## Results for point defects in crystals that contain tellurium: defect formation energy and maximum shift of a host atom

Using MACE, the defect formation energy and maximum shift of a host atom of 17 point defects in crystals that contain tellurium were calculated with MACE-MPA-0+D3(BJ). The results are tabulated below.

| crystal | crystal structure | defect | defect formation energy (eV) | max. shift of a host atom (Å) |
|---|---|---|---|---|
| Mo4TeSe7 | P3m1 | Te-on-Mo antisite (site 4 of 4), cell of 48 atoms | 3.976 | 0.4 |
| Sc2TeSe2 | R3m | Se vacancy (3-fold site), −1% biaxial strain in the (0001) plane, cell of 34 atoms | 3.265 | 0.3 |
| MgCdTe2 | P3m1 | Te vacancy (next to 3 Cd and 1 Mg), cell of 35 atoms | 2.589 | 1.4 |
| Bi6Te5Se | P3m1 | N interstitial, cell of 37 atoms | 2.099 | 0.6 |
| Al2TeC | R3m | Te interstitial, cell of 29 atoms | 1.764 | 1.8 |
| Bi2Sb2Te3S3 | R3m | S vacancy (site 3 of 3), cell of 29 atoms | 1.727 | 0.2 |
| ZnCdTe2 | R3m | Cd vacancy, cell of 27 atoms | 1.445 | 0.4 |
| Sb2Te2Se | R3m | Se vacancy, cell of 34 atoms | 1.319 | 0.1 |
| BiSb5Te9 | P3m1 | Sb vacancy (site 3 of 5), cell of 44 atoms | 1.136 | 0.2 |
| HgCdTe2 | Cm | Cd vacancy (site 1 of 3), cell of 35 atoms | 1.135 | 0.3 |
| BiTeI | P3m1 | H interstitial, cell of 28 atoms | 0.932 | 0.2 |
| MgHgTeSe | R3m | H interstitial, cell of 29 atoms | 0.840 | 0.6 |
| Ga4TeSe2S | P3m1 | Te-on-S antisite, cell of 32 atoms | 0.721 | 0.1 |
| BiSbTe3 | – | Bi-on-Te antisite (next to 1 Bi and 2 Sb), sheet, cell of 20 atoms | 0.594 | 0.1 |
| Cd4TeSe2S | Pm | Te-on-Se antisite (site 1 of 2), cell of 32 atoms | 0.542 | 0.1 |
| Bi3SbTe6 | – | Sb-on-Bi antisite (site 1 of 3), sheet, cell of 20 atoms | 0.291 | 0.1 |
| BiTe | P-3m1 | Te-on-Bi antisite (site 3 of 3), cell of 36 atoms | 0.142 | 0.1 |

The defect formation energy is highest for the Te-on-Mo antisite in Mo4TeSe7 and lowest for the Te-on-Bi antisite in BiTe, with values of 3.976 eV and 0.142 eV respectively. In general, the maximum shift of a host atom is larger where the defect formation energy is higher.

Not all crystals follow this pattern. For the S vacancy in Bi2Sb2Te3S3, the defect formation energy is 1.727 eV and thus higher than the 0.840 eV of the H interstitial in MgHgTeSe, while the maximum shift of a host atom of the S vacancy in Bi2Sb2Te3S3 (0.2 Å) is smaller than that of the H interstitial in MgHgTeSe (0.6 Å). A further exception is given by the Te-on-Mo antisite in Mo4TeSe7 and the Te interstitial in Al2TeC: the defect formation energy of the Te-on-Mo antisite in Mo4TeSe7 is higher (3.976 eV against 1.764 eV), yet its maximum shift of a host atom is smaller (0.4 Å against 1.8 Å). The defect energies refer to the pure elements as the source and sink of exchanged atoms. The defects are neutral.